### Computed static permittivity and lattice parameter b for crystals of space group Amm2 that contain oxygen

The table below lists the static permittivity and lattice parameter b of 14 crystals of space group Amm2 that contain oxygen, calculated with PBE in VASP.

| crystal | static relative permittivity | b (Å) |
|---|---|---|
| RbTaO3 | 160.10 | 5.8145 |
| Sr2HfTiO6 | 62.23 | 5.7654 |
| Sr2TiPbO6 | 48.31 | 5.9132 |
| NbInPb2O6 | 30.78 | 6.0193 |
| CaTi2PbO6 | 25.41 | 7.6079 |
| CaTi2SnO6 | 21.05 | 7.5696 |
| Sr2Bi2BrClO4 | 18.58 | 5.8287 |
| NaLiMg2V2O8 | 12.20 | 5.6798 |
| Li2TaNbO6 | 9.90 | 6.6348 |
| ZnBe3O4 | 8.75 | 6.7936 |
| CsNbO3 | 7.77 | 7.2156 |
| Mg2ZnCdO4 | 7.61 | 7.9823 |
| Li8SiGeO8 | 7.38 | 7.7358 |
| Mg3ZnO4 | 6.51 | 7.8879 |

As a general tendency, rather than a rule, the crystals with a larger lattice parameter b are those with a lower static permittivity. Sr2TiPbO6 departs from this tendency: its lattice parameter b is larger than that of NaLiMg2V2O8 (5.9132 Å against 5.6798 Å), yet its static permittivity is higher (48.31 against 12.20).

A further exception is found for CaTi2PbO6 and Li2TaNbO6. Although CaTi2PbO6 has the larger lattice parameter b (7.6079 Å against 6.6348 Å), its static permittivity of 25.41 is higher than that of Li2TaNbO6, which is 9.90. Although the lattice parameter b of RbTaO3 (5.8145 Å) is close to that of Sr2HfTiO6 (5.7654 Å), the two differ markedly in static permittivity, with 160.10 and 62.23.